We calculated the band gap and ionisation energy of 6 films with (100) faces that contain phosphorus with SCAN, using VASP. The results are collected in the table. We took the crystal structures from an earlier relaxation with r2SCAN.

| crystal | crystal structure | film | band gap (eV) | ionisation energy (eV) |
|---|---|---|---|---|
| Al5AsP4(100) | Imm2 | 7.8 Å | 1.7 | 5.96 |
| B3P2N(100) | Imm2 | 7.5 Å | 1.2 | 5.84 |
| Al2BAsP2(100) | Imm2 | 7.3 Å | 1.2 | 5.81 |
| Al5As3P2(100) | I-4m2 | 7.9 Å | 1.5 | 5.73 |
| Ag3PSe4(100) | Pmn2_1 | 15.7 Å | 1.2 | 5.53 |
| In3SbAsP(100) | Imm2 | 8.9 Å | 0.8 | 4.83 |

In most cases, the crystals with a higher ionisation energy are also those with a larger band gap. Compare B3P2N(100) with Al5As3P2(100). The ionisation energy of B3P2N(100) is higher (5.84 eV against 5.73 eV), while its band gap is smaller (1.2 eV against 1.5 eV), contrary to the tendency. No crystal in the table exceeds the ionisation energy of Al5AsP4(100), which is 5.96 eV, and none falls below that of In3SbAsP(100), which is 4.83 eV. The 3 crystals that contain aluminium have a mean ionisation energy of 5.83 eV. For the others, the mean is 5.40 eV.